### Table of mean nearest-neighbour distance, formation energy, minimum direct gap and density for crystals of three elements

For 13 crystals of three elements, the mean nearest-neighbour distance, formation energy, minimum direct gap and density listed here were obtained from calculations with r2SCAN+D3(BJ), carried out in the unnamed plane-wave code.

| crystal | structure | mean nearest-neighbour distance (Å) | formation energy (eV/atom) | minimum direct gap (eV) | density (g/cm³) |
|---|---|---|---|---|---|
| Na6CdI8 | Fm-3m | 3.110 | -1.5302 | 2.98 | 4.105 |
| Bi2TeSe2 | R-3m | 2.941 | -0.3491 | 1.00 | 7.575 |
| Zr2Se3S | P-3m1 | 2.666 | -1.4731 | 1.01 | 5.027 |
| CeSO | half-Heusler | 2.624 | -2.4329 | 1.42 | 5.618 |
| Hf3SeS5 | R3 | 2.552 | -1.8349 | 1.79 | 6.244 |
| Mo2Se3S | P-3m1 | 2.485 | -0.8224 | 0.84 | 6.444 |
| GeSeS | C2/m | 2.456 | -0.2539 | 0.51 | 4.745 |
| Mo2SeS3 | P3m1 | 2.422 | -0.9807 | 1.00 | 5.493 |
| LaSO | Cmce | 2.287 | -2.9814 | 2.37 | 5.359 |
| Cu2GeCl6 | R-3 | 2.233 | -0.8096 | 0.65 | 3.610 |
| TaBiC2 | P6_3mc | 2.116 | 0.6078 | 1.67 | 9.002 |
| ZnSn2O3 | P2_1/m | 2.064 | -1.3265 | 1.16 | 5.692 |
| CdSO4 | Pmn2_1 | 1.604 | -1.5826 | 4.41 | 4.790 |

Taken as a whole, the table shows a lower formation energy for crystals whose minimum direct gap is larger. An exception is found in TaBiC2 and Mo2SeS3. The minimum direct gap of TaBiC2 is larger (1.67 eV against 1.00 eV), but its formation energy, at 0.6078 eV/atom, is higher than that of Mo2SeS3, at -0.9807 eV/atom. The values of formation energy lie between -2.9814 eV/atom, found for LaSO, and 0.6078 eV/atom, found for TaBiC2. The mean formation energy is -2.0808 eV/atom for the 4 crystals that contain oxygen, as against -0.8273 eV/atom for the rest of the table.